The density, maximum atomic spin moment and mean nearest-neighbour distance given here for 7 crystals of space group C2/m are results of PBEsol calculations run in Quantum ESPRESSO 7.5.

```
crystal,density (g/cm³),max. spin moment of an atom (μB),mean nearest-neighbour distance (Å)
Zr2TiTaO8,6.2,0.498,2.010
Ca2Mn3O8,4.2,2.424,1.934
MnFe6,8.5,2.249,2.407
NaZr2CoF11,3.7,2.565,2.035
CuCrO2,5.8,2.262,1.872
Mg3CoF8,3.5,2.558,1.991
Na2MnO3,4.0,2.491,2.032
```

The density and the mean nearest-neighbour distance appear unrelated across these crystals. The largest mean nearest-neighbour distance in the table belongs to MnFe6, at 2.407 Å, and the smallest to CuCrO2, at 1.872 Å.